Calculations with LDA in FLEUR provide the density of states near the Fermi level and Fermi velocity of the 16 crystals of four elements gathered in the table below. All structures had first been relaxed with PBE, and the present calculations were carried out on these relaxed structures.

| crystal | structure | DOS within 0.2 eV of the Fermi level (states/eV per atom) | mean Fermi velocity (×10⁵ m/s) |
|---|---|---|---|
| AlFeNiPt | F-43m | 1.13 | 2.51 |
| CaTiPN | R3m | 0.26 | 5.01 |
| TaVSiC | R3m | 0.90 | 3.49 |
| AlGeAsSe | P4/mmm | 0.20 | 9.22 |
| HfTaSiC | R3m | 0.62 | 4.17 |
| GaCuTeSe | P4/mmm | 0.45 | 7.10 |
| GePbBiP | R3m | 0.40 | 6.81 |
| CaHfPN | R3m | 0.17 | 5.73 |
| GaInAsN | Pmm2 | 0.25 | 5.22 |
| HfWSiGe | Pmmm | 0.56 | 5.40 |
| ZrMoCN | P3m1 | 0.73 | 3.10 |
| TiAlWC | R3m | 0.59 | 3.30 |
| BaHfCCl | R3m | 0.38 | 4.77 |
| CaZrPN | R3m | 0.17 | 5.42 |
| GaHgTeSe | P4/mmm | 0.43 | 7.96 |
| VFeCoGe | F-43m | 0.63 | 1.75 |

A tendency can be seen between the two properties, in that a higher Fermi velocity usually comes with a lower density of states near the Fermi level. Compare GaCuTeSe and GaInAsN. Although the Fermi velocity of GaCuTeSe is higher (7.10 ×10⁵ m/s against 5.22 ×10⁵ m/s), its density of states near the Fermi level (0.45 states/eV per atom) is higher than the 0.25 states/eV per atom of GaInAsN. Where a single element is replaced by the next one down its group, the Fermi velocity rises each time, as the series CaTiPN 5.01 ×10⁵ m/s, CaZrPN 5.42 ×10⁵ m/s, CaHfPN 5.73 ×10⁵ m/s shows. The Fermi velocities range from 1.75 ×10⁵ m/s for VFeCoGe up to 9.22 ×10⁵ m/s for AlGeAsSe.